Transverse speed of sound, lattice parameter a and bulk modulus for crystals of space group I-42m that contain selenium

I computed transverse speed of sound, lattice parameter a and bulk modulus for 7 crystals of space group I-42m that contain selenium with SevenNet-l3i5, using SevenNet. The results are in the table.

| crystal | transverse speed of sound (km/s) | a (Å) | bulk modulus (GPa) |
|---|---|---|---|
| ZrCdCu2Se4 | 1.4 | 5.881 | 53.5 |
| TiFeCu2Se4 | 1.5 | 5.610 | 49.1 |
| NaMn2InSe4 | 1.5 | 6.225 | 36.7 |
| MgZnHg2Se4 | 1.6 | 6.049 | 44.9 |
| TiCdCu2Se4 | 1.7 | 5.825 | 56.1 |
| Zn4TeSe2S | 2.1 | 5.796 | 57.8 |
| Al4SeCN2 | 4.1 | 4.745 | 135.4 |

A higher bulk modulus tends to go with a smaller lattice parameter a, though not in every case. TiCdCu2Se4 and TiFeCu2Se4 go against this. TiCdCu2Se4 has the higher bulk modulus (56.1 GPa against 49.1 GPa), yet its lattice parameter a is larger: 5.825 Å against 5.610 Å. Of all entries, NaMn2InSe4 has the largest lattice parameter a (6.225 Å) and Al4SeCN2 the smallest (4.745 Å).